We begin with a table of 6 crystals that contain niobium. It shows the formation energy, mean nearest-neighbour distance and effective electron mass of each crystal, calculated in CP2K 2026.2 with optB88-vdW.

| crystal | formation energy (eV/atom) | mean nearest-neighbour distance (Å) | electron mass (mₑ) |
|---|---|---|---|
| NbAlC2 (P6_3mc) | -0.1107 | 2.03 | 0.33 |
| NaLiTaNbS6 (R3) | -1.1603 | 2.39 | 0.60 |
| Nb2Pd3S8 (Pbam) | -0.8676 | 2.39 | 0.60 |
| Nb2Pd3Se8 (Pbam) | -0.5990 | 2.52 | 0.62 |
| NbSbCl8 (Cmmm) | -1.1649 | 2.41 | 0.84 |
| LaLuNb2S8 (I-4) | -1.5341 | 2.40 | 1.30 |

There is a general tendency for the effective electron mass to be smaller where the formation energy is higher. The trend does not hold for Nb2Pd3Se8 and NaLiTaNbS6. Although the formation energy of Nb2Pd3Se8 is higher (-0.5990 eV/atom compared with -1.1603 eV/atom), its effective electron mass of 0.62 mₑ is larger than the 0.60 mₑ of NaLiTaNbS6. Among these crystals, the effective electron mass is largest for LaLuNb2S8 and smallest for NbAlC2, with values of 1.30 mₑ and 0.33 mₑ respectively.